## On the distance to the site's neighbours and change in volume per atom of tin-doped crystals

Here we turn to 9 tin-doped crystals. Their distance to the site's neighbours and change in volume per atom, as listed in the table, come from calculations with GFN1-xTB performed in tblite.

| crystal | crystal structure | defect | mean distance to neighbours (Å) | change in volume (%) |
|---|---|---|---|---|
| Ga2InP3 | Cm | Sn-doped, −3.6% biaxial strain in the (11-20) plane, cell of 24 atoms | 2.6201 | 2.10 |
| Si2Ge | Cm | Sn-doped, cell of 24 atoms | 2.6221 | 1.53 |
| Al2InP3 | Cmc2_1 | Sn-doped, cell of 36 atoms | 2.6489 | −1.40 |
| PtSe2 | CdI2 type | Sn-doped, +2.4% biaxial strain in the (0001) plane, cell of 27 atoms | 2.7564 | 3.54 |
| Al3Ga2As5 | R3m | Sn-doped, cell of 30 atoms | 2.6826 | 1.92 |
| SiGe6C | P3m1 | Sn-doped, cell of 32 atoms | 2.5794 | 0.79 |
| Al2GaP3 | Cm | Sn-doped, cell of 24 atoms | 2.6632 | −0.12 |
| Rh | fcc | Sn-doped, cell of 27 atoms | 2.6845 | −0.35 |
| Al4SbP3 | P-43m | Sn-doped, cell of 32 atoms | 2.5421 | 1.36 |

Ordering the crystals by distance to the site's neighbours does not bring any clear order into their values of change in volume per atom. Of the crystals listed, Sn-doped PtSe2 has the largest distance to the site's neighbours, at 2.7564 Å, and Sn-doped Al4SbP3 the smallest, at 2.5421 Å. Consider Sn-doped Al3Ga2As5 and Sn-doped Rh. Their distance to the site's neighbours is practically the same, 2.6826 Å against 2.6845 Å, but their change in volume per atom is not, at 1.92 % against −0.35 %.